Here we collect 8 crystals of the NiAs type together with their lattice parameter a and maximum zone-centre phonon frequency without LO shift. Every value was calculated with LDA, using the unnamed code.

| crystal | a (Å) | max. phonon at Γ, no LO shift (cm⁻¹) |
|---|---|---|
| GeSn | 3.90 | 138 |
| NbTe | 3.59 | 216 |
| NbSe | 3.36 | 248 |
| PdGe | 3.73 | 249 |
| SiGe | 3.69 | 265 |
| TiS | 3.18 | 373 |
| NbS | 3.24 | 407 |
| AlN | 2.81 | 796 |

The lattice parameter a is largest for GeSn, at 3.90 Å, and smallest for AlN, at 2.81 Å. Crystals with a higher maximum zone-centre phonon frequency without LO shift mostly have a smaller lattice parameter a. PdGe and NbTe go against this. Although PdGe has the higher maximum zone-centre phonon frequency without LO shift of the two (249 cm⁻¹ and 216 cm⁻¹), its lattice parameter a of 3.73 Å is larger than the 3.59 Å of NbTe. If we take the 3 crystals that contain germanium, their lattice parameter a averages 3.77 Å. For the rest of the table the average is 3.24 Å. Along NbS 3.24 Å, NbSe 3.36 Å, NbTe 3.59 Å, where a single element moves down its group, the lattice parameter a increases steadily.